**Calculated formation energies for crystals of space group Pmm2**

This brief covers 9 crystals of space group Pmm2. The formation energies in the table come from my PBE calculations in CP2K 2026.2. I took the mean atomic mass from the formula, not from the calculations.

```
crystal     formation energy (eV/atom)  mean atomic mass (u)
SrSn2PbO6                      −1.6257                    63
RhRu5                          −0.0013                   101
CrRu6Mo                         0.0080                    94
SrHf2PbO6                      −3.0196                    75
RhRu11                         −0.0001                   101
ZrNb3O8                        −2.5822                    41
SrTi2PbO6                      −2.7220                    49
SrZr2PbO6                      −2.8676                    57
HfTi2Ta3N6                     −1.3998                    75
```

On the whole, the formation energy follows the mean atomic mass: a higher mean atomic mass mostly comes with a higher formation energy. Compare SrHf2PbO6 with ZrNb3O8: SrHf2PbO6 has the higher mean atomic mass (75 u versus 41 u), but a formation energy (−3.0196 eV/atom) that is lower than that of ZrNb3O8 (−2.5822 eV/atom). Of all entries, CrRu6Mo shows the highest formation energy, 0.0080 eV/atom. At the other end is SrHf2PbO6, with −3.0196 eV/atom. I see a steady fall of the formation energy in the series SrTi2PbO6 −2.7220 eV/atom, SrZr2PbO6 −2.8676 eV/atom, SrHf2PbO6 −3.0196 eV/atom, where one element moves down its group.